Table of outward shift of the neighbours and defect formation energy: point defects in crystals that contain zinc

This table holds outward shift of the neighbours and defect formation energy of 19 point defects in crystals that contain zinc. Each value is a MACE-MPA-0 result from MACE.

```
crystal     crystal structure                                                                        defect  mean outward shift of neighbours (Å)  defect formation energy (eV)
ZnTe                    I-4m2  Te-on-Zn antisite, −1.2% biaxial strain in the (001) plane, cell of 32 atoms                                  0.27                         3.600
MgZnAl4O8               F-43m                                           Zn-on-Al antisite, cell of 28 atoms                                  0.13                         5.618
ZnAlInS4                  R3m                                           In-on-Zn antisite, cell of 28 atoms                                  0.10                         0.565
InGaZnO4                  R3m                                           Zn-on-Ga antisite, cell of 28 atoms                                  0.08                         1.848
Mg3Zn2O5                 R-3m                                    O vacancy (next to 6 Mg), cell of 39 atoms                                  0.02                         7.143
Zn3Al5Au4               P-42m             Au-on-Zn antisite (next to 2 Al, 4 Au and 4 Zn), cell of 24 atoms                                  0.01                         0.258
Mg5Zn2O7                 C2/m                           O vacancy (next to 5 Mg and 1 Zn), cell of 55 atoms                                  0.00                         6.526
ZnAg3                P6_3/mmc                                                  Zn vacancy, cell of 23 atoms                                 -0.01                         0.879
ZnS                    P6_3mc                                    Zn vacancy (site 2 of 2), cell of 31 atoms                                 -0.03                         2.038
ZnAl2Ga2Pt                R3m                                           Pt-on-Zn antisite, cell of 24 atoms                                 -0.03                        -2.364
LiZn3                P6_3/mmc                                                  Li vacancy, cell of 23 atoms                                 -0.04                         0.372
Zr3ZnCu2                Fd-3m                                           Cu-on-Zr antisite, cell of 24 atoms                                 -0.06                         0.377
Zn2AlGa3O8               R-3m                                           Al-on-Ga antisite, cell of 28 atoms                                 -0.06                        -2.880
MgZn                 P6_3/mmc                             Zn-on-Mg antisite (6-fold site), cell of 36 atoms                                 -0.06                        -0.407
MgZn3O4                  P3m1                                     O vacancy (site 3 of 4), cell of 31 atoms                                 -0.10                         5.928
Zn3BN3                 P4/mmm                                     N vacancy (6-fold site), cell of 27 atoms                                 -0.12                         0.990
MgZn2O3                  Pmm2                                     O vacancy (site 2 of 4), cell of 23 atoms                                 -0.17                         4.748
ZnCdO2                  P-4m2  Zn-on-Cd antisite, −2.4% biaxial strain in the (001) plane, cell of 32 atoms                                 -0.18                        -0.856
MgZn2Te3                 Pmm2                                                  Mg vacancy, cell of 23 atoms                                 -0.18                         2.770
```

In this table, outward shift of the neighbours and defect formation energy show no clear relation.